# Films that contain gallium: mean nearest-neighbour distance and surface energy

Calculated values of mean nearest-neighbour distance and surface energy for 11 films that contain gallium follow. Method: SevenNet-l3i5. Program: SevenNet 0.13.0.

| crystal | crystal structure | film | mean nearest-neighbour distance (Å) | surface energy (J/m²) |
|---|---|---|---|---|
| GaAgSe2(110) | I-42d | 4.2 Å | 2.410 | 0.23 |
| NaLiGa2Te4(100) | I-4 | 6.8 Å | 2.660 | 0.26 |
| GaInSb2(11-20) | P3m1 | 4.5 Å | 2.698 | 0.29 |
| Ga2SbAs(11-20) | P3m1 | 4.2 Å | 2.457 | 0.37 |
| GaCuSeS(010) | Cc | 7.7 Å | 2.289 | 0.38 |
| GaAlSb2(010) | Pmc2_1 | 22.5 Å | 2.667 | 0.45 |
| Ga6As5P(010) | Cm | 18.2 Å | 2.429 | 0.53 |
| Ga2InAs3(010) | Imm2 | 6.2 Å | 2.496 | 0.54 |
| BaGaCu2(11-20) | R-3m | 6.5 Å | 2.666 | 0.64 |
| LiGaAg2(110) | Heusler | 9.0 Å | 2.749 | 0.65 |
| ScGaO3(11-20) | R-3 | 10.4 Å | 1.970 | 1.19 |

The surface energy ranges from 0.23 J/m² for GaAgSe2(110) to 1.19 J/m² for ScGaO3(11-20). Across these crystals, mean nearest-neighbour distance and surface energy vary without a clear connection.